For 8 cobalt vacancies the table gives maximum shift of a host atom, outward shift of the neighbours, density of states near the Fermi level and defect formation energy, each value calculated at the PBEsol level with VASP.

```
crystal  crystal structure                                                               defect  max. shift of a host atom (Å)  mean outward shift of neighbours (Å)  DOS within 0.4 eV of the Fermi level (states/eV per atom)  defect formation energy (eV)
CoNiSi4             P4/mmm  Co vacancy, −1% biaxial strain in the (001) plane, cell of 23 atoms                           0.19                                −0.027                                                      0.229                           3.2
HfCo4Mo              F-43m                                         Co vacancy, cell of 23 atoms                           0.17                                −0.001                                                      1.513                           2.0
Al5Co2            P6_3/mmc                           Co vacancy (6-fold site), cell of 27 atoms                           0.10                                −0.085                                                      0.289                           1.7
CoPdO2                R-3m                                         Co vacancy, cell of 27 atoms                           0.10                                 0.093                                                      0.545                           3.0
Al2CoIr             P4/mmm                                         Co vacancy, cell of 31 atoms                           0.05                                −0.049                                                      0.298                           1.1
ScZrCo4              F-43m                                         Co vacancy, cell of 23 atoms                           0.05                                 0.011                                                      1.232                           2.4
Al2CoRu             P4/mmm                                         Co vacancy, cell of 31 atoms                           0.04                                −0.024                                                      0.634                           1.6
MnCoNi6             P4/mmm                                         Co vacancy, cell of 31 atoms                           0.02                                −0.015                                                      1.220                           1.4
```

There is a tendency here: where the maximum shift of a host atom is larger, the defect formation energy is usually higher too. Compare the Co vacancy in Al5Co2 with the Co vacancy in ScZrCo4. The maximum shift of a host atom is larger for the Co vacancy in Al5Co2 (0.10 Å against 0.05 Å), but the defect formation energy of the Co vacancy in Al5Co2 is lower (1.7 eV against 2.4 eV).